# Computed values of elastic constant C33 and density of states near the Fermi level for crystals that contain phosphorus

Listed here are the elastic constant C33 and density of states near the Fermi level of 12 crystals that contain phosphorus, each value calculated with PBE in VASP.

| crystal | structure | C33 (GPa) | DOS within 0.2 eV of the Fermi level (states/eV per atom) |
|---|---|---|---|
| Al2Ga2PN3 | P3m1 | 278.9 | 0.05 |
| Al4Bi2SbP | P3m1 | 102.6 | 0.05 |
| Sc2PN | P4/mmm | 263.2 | 0.08 |
| In4AsP2N | R3m | 122.3 | 0.09 |
| Al3PN2 | P3m1 | 305.0 | 0.11 |
| Al4AsPS3 | P-6m2 | 100.3 | 0.16 |
| Al2PN | R-3m | 310.7 | 0.21 |
| InAuP2 | P-4m2 | 52.8 | 0.23 |
| Al3SbPN | P3m1 | 163.2 | 0.29 |
| WP | WC type | 516.9 | 0.40 |
| ZrIrP2 | P4/nmm | 253.9 | 0.44 |
| Sc2PI3 | P4/mmm | 124.8 | 0.46 |

Knowing the density of states near the Fermi level of a crystal in this table tells little about its elastic constant C33. In this table the highest elastic constant C33 belongs to WP, with 516.9 GPa, and the lowest elastic constant C33 to InAuP2, with 52.8 GPa.